Ionisation energy, maximum atomic spin moment and electron affinity of single layers

For 7 single layers, the table gives the ionisation energy, maximum atomic spin moment and electron affinity as PBE calculations in CP2K yield them.

| crystal | ionisation energy (eV) | max. spin moment of an atom (μB) | electron affinity (eV) |
|---|---|---|---|
| ScFeCl6 | 7.546 | 4.0 | 6.56 |
| Mn2CrO6 | 7.403 | 3.0 | 7.32 |
| VIBrO | 5.701 | 1.3 | 5.09 |
| NiPS3 | 5.351 | 1.2 | 5.19 |
| NiPSeS2 | 5.111 | 1.2 | 5.04 |
| VTe2 | 5.021 | 1.5 | 4.68 |
| MnBiSbTe4 | 4.504 | 4.8 | 3.93 |

Of all entries, ScFeCl6 shows the highest ionisation energy (7.546 eV), while MnBiSbTe4 shows the lowest (4.504 eV). A larger electron affinity usually goes with a higher ionisation energy, although the trend is not strict. Mn2CrO6 and ScFeCl6 run against this trend: Mn2CrO6 has the larger electron affinity (7.32 eV against 6.56 eV), yet its ionisation energy is lower, 7.403 eV against 7.546 eV.